**Computed minimum direct gap and formation energy of crystals of space group Pmm2**

This table gives computed minimum direct gap and formation energy for 11 crystals of space group Pmm2. The calculations used PBEsol as implemented in VASP 6.6.1.

| crystal | minimum direct gap (eV) | formation energy (eV/atom) |
|---|---|---|
| AlGa3SbP3 | 0.7 | -0.3230 |
| Zn3CdO4 | 0.2 | -1.3506 |
| NaScZr2O6 | 3.3 | -3.0838 |
| Ga5InP6 | 1.4 | -0.3583 |
| Zr3TiS8 | 1.1 | -1.4035 |
| Zn3HgTe2Se2 | 0.3 | -0.4109 |
| Ba2LaTaO6 | 3.2 | -3.0729 |
| Ba2SrZr3O9 | 3.4 | -3.4041 |
| Al8SbAs7 | 0.9 | -0.3788 |
| Ca2LaNbO6 | 2.7 | -2.9653 |
| Mg2ZrTiO6 | 3.0 | -2.8482 |

Crystals with a larger minimum direct gap tend to have a lower formation energy. The trend is not strict. Ga5InP6 and Zn3CdO4 form an exception. Ga5InP6 leads in minimum direct gap, with 1.4 eV against 0.2 eV. Its formation energy is higher nonetheless, with -0.3583 eV/atom against -1.3506 eV/atom. The mean formation energy is -2.7875 eV/atom over the 6 crystals that contain oxygen. It is -0.5749 eV/atom over the remaining crystals.